Lattice parameter b, density and lattice parameter a for a set of crystals of space group P2/m that contain selenium

The lattice parameter b, density and lattice parameter a of 13 crystals of space group P2/m that contain selenium were obtained from PBE+D3(BJ) calculations run in the unnamed code, and the results are tabulated here.

\begin{tabular}{lrrr}
\hline
crystal & b (Å) & density (g/cm³) & a (Å) \\
\hline
PdPtTe2Se2 & 3.8816 & 9.017 & 4.9869 \\
ZrHfTe2Se2 & 3.7913 & 7.098 & 6.4092 \\
PdPtSe4 & 3.7676 & 8.741 & 4.7636 \\
ZrPtSe4 & 3.7552 & 7.501 & 5.8904 \\
HfPtSe4 & 3.7408 & 8.499 & 5.8956 \\
ZrPtSe2S2 & 3.6853 & 6.606 & 5.8864 \\
ZrSnSe2S2 & 3.6844 & 5.027 & 6.5578 \\
TiPtSe4 & 3.6423 & 7.452 & 5.6585 \\
TaSnSe4 & 3.6300 & 7.038 & 5.9081 \\
NbPtSe4 & 3.6278 & 7.816 & 5.6621 \\
NbSnSe4 & 3.6207 & 6.121 & 5.8399 \\
ZrTiSe4 & 3.6129 & 5.629 & 5.9298 \\
HfTiSe2S2 & 3.5368 & 5.862 & 5.8515 \\
\hline
\end{tabular}

The highest density in the table, 9.017 g/cm³, was found for PdPtTe2Se2. The lowest, 5.027 g/cm³, was found for ZrSnSe2S2. Where the density was higher, the lattice parameter b was usually larger too. The tendency did not hold for NbPtSe4 and ZrPtSe2S2. NbPtSe4 had a density of 7.816 g/cm³ and a lattice parameter b of 3.6278 Å, while ZrPtSe2S2 had 6.606 g/cm³ and 3.6853 Å, so the higher density came with the smaller lattice parameter b.